**Band gap, ionisation energy and electron affinity across films with (010) faces**

Below you'll find band gap, ionisation energy and electron affinity for 17 films with (010) faces. These are calculated values (PW91, run in GPAW). Before these calculations, the structures had been relaxed with PBEsol, which is another method.

| crystal | crystal structure | film | band gap (eV) | ionisation energy (eV) | electron affinity (eV) |
|---|---|---|---|---|---|
| SnPb2TeSe2(010) | Immm | 13.1 Å | 0.4 | 3.9 | 3.469 |
| In6Sb2AsP3(010) | Cm | 6.5 Å | 0.5 | 4.9 | 4.397 |
| In3As2P(010) | Imm2 | 6.4 Å | 0.5 | 5.0 | 4.417 |
| Al3GaSb3P(010) | Cm | 10.6 Å | 0.6 | 4.8 | 4.212 |
| Si5Sn(010) | Imm2 | 11.9 Å, H-capped | 0.6 | 4.4 | 3.747 |
| Si7C(010) | Cm | 3.6 Å | 0.7 | 5.0 | 4.312 |
| Si3GeSn2(010) | Imm2 | 8.3 Å, H-capped | 0.8 | 4.4 | 3.592 |
| Nb2O5(010) | Pmmn | 12.9 Å | 1.1 | 5.9 | 4.797 |
| Si3Ge2Sn(010) | Imm2 | 6.0 Å, H-capped | 1.1 | 4.6 | 3.499 |
| AlGa2In2As5(010) | Cm | 8.2 Å | 1.2 | 5.0 | 3.783 |
| GeSnO4(010) | Cmmm | 6.6 Å | 1.3 | 7.6 | 6.280 |
| AlGa2InS6(010) | Cm | 5.5 Å | 1.6 | 5.8 | 4.188 |
| SnSiO4(010) | Cmmm | 6.4 Å | 1.6 | 7.4 | 5.811 |
| GaAlP2(010) | Pmc2_1 | 13.3 Å | 1.6 | 5.5 | 3.839 |
| MgZnO2(010) | – | 11 Å, Mg at the surface | 1.7 | 5.3 | 3.520 |
| MgZn2SnO4(010) | – | 11 Å, Sn at the surface | 2.1 | 5.4 | 3.279 |
| GeTe2O6(010) | P2_1/c | 13.8 Å | 2.6 | 6.8 | 4.259 |

Crystals with a larger band gap mostly have a higher ionisation energy as well, though not in every case. It doesn't hold for MgZn2SnO4(010) and GeSnO4(010). With 2.1 eV against 1.3 eV, MgZn2SnO4(010) has the larger band gap of the two, yet its ionisation energy (5.4 eV) is lower than that of GeSnO4(010) (7.6 eV).

Si3GeSn2(010) also goes against the trend when compared with In3As2P(010). Its band gap is larger at 0.8 eV against 0.5 eV, while its ionisation energy is lower at 4.4 eV against 5.0 eV. For the 6 crystals that contain oxygen, the mean band gap is 1.7 eV. For all the others it is 0.9 eV. The largest band gap here belongs to GeTe2O6(010), at 2.6 eV. The smallest band gap belongs to SnPb2TeSe2(010), at 0.4 eV.